I ran PBE calculations in CP2K 2026.2 for 12 crystals that contain silicon. The table gives their densities of states near the Fermi level. The crystal structures had been relaxed beforehand with PBEsol, a different method from the one used here. The mean atomic mass is simply taken from the composition.

```
crystal             DOS within 0.2 eV of the Fermi level (states/eV per atom)  mean atomic mass (u)
La2Sc2SiPb (I4mm)                                                        1.37                   101
CaNi2Si (P6_3/mmc)                                                       0.56                    46
HfTi2NiSi4 (Pm)                                                          0.52                    56
HfCoSiGe (Pm)                                                            0.51                    85
HfTaW2Si4 (Pmmm)                                                         0.49                   105
IrRuSi4 (R-3m)                                                           0.40                    68
FeNi3Si4 (R3)                                                            0.38                    43
ZrSi4Ge5 (I-4m2)                                                         0.27                    57
NbWSi4 (C2/m)                                                            0.25                    65
NbWSi4 (Cmmm)                                                            0.25                    65
Ru2SiGe (P4/mmm)                                                         0.15                    76
Si4Ge5C (R3m)                                                            0.05                    49
```

Mean atomic mass and density of states near the Fermi level don't seem to be related here in any clear way.